For 14 crystals that contain nitrogen, we calculated the band gaps with SCAN, using GPAW 26.7.0. The results are collected in the table. For the structure relaxation, PBEsol was used, which is not the method behind the values shown here. You do not need a calculation for the mean atomic mass: it is determined by the formula alone.

```json
[
  {"crystal": "AlC2N (Pmm2)", "band gap (eV)": 0.00, "mean atomic mass (u)": 16.25},
  {"crystal": "Ca2HN (R-3m)", "band gap (eV)": 2.28, "mean atomic mass (u)": 23.79},
  {"crystal": "LiTi2N3 (Cmcm)", "band gap (eV)": 0.15, "mean atomic mass (u)": 24.12},
  {"crystal": "Sc2AlN3 (I4/mmm)", "band gap (eV)": 0.70, "mean atomic mass (u)": 26.49},
  {"crystal": "ScN (rock salt)", "band gap (eV)": 0.35, "mean atomic mass (u)": 29.48},
  {"crystal": "YScAl2N4 (Pmm2)", "band gap (eV)": 1.23, "mean atomic mass (u)": 30.48},
  {"crystal": "GaAlN2 (I-42d)", "band gap (eV)": 3.50, "mean atomic mass (u)": 31.18},
  {"crystal": "Sc2GaN3 (P-3m1)", "band gap (eV)": 1.23, "mean atomic mass (u)": 33.61},
  {"crystal": "FeCoN2 (P-4m2)", "band gap (eV)": 0.00, "mean atomic mass (u)": 35.70},
  {"crystal": "Sc2InN3 (P-3m1)", "band gap (eV)": 1.47, "mean atomic mass (u)": 41.13},
  {"crystal": "GaN (zinc blende)", "band gap (eV)": 2.26, "mean atomic mass (u)": 41.87},
  {"crystal": "YGa5N6 (Cm)", "band gap (eV)": 2.06, "mean atomic mass (u)": 43.46},
  {"crystal": "HfTi2N3 (P-3m1)", "band gap (eV)": 0.00, "mean atomic mass (u)": 52.71},
  {"crystal": "Sc3InN (Pm-3m)", "band gap (eV)": 0.00, "mean atomic mass (u)": 52.74}
]
```

If you sort the crystals by mean atomic mass, the band gap column shows no clear pattern. If you split the table into the 4 crystals that contain gallium and the rest, the mean band gap is 2.26 eV for the first group and 0.62 eV for the second. The mean atomic mass is practically the same for Ca2HN (23.79 u) and for LiTi2N3 (24.12 u). Even so, the band gap of Ca2HN is 2.28 eV and that of LiTi2N3 is 0.15 eV.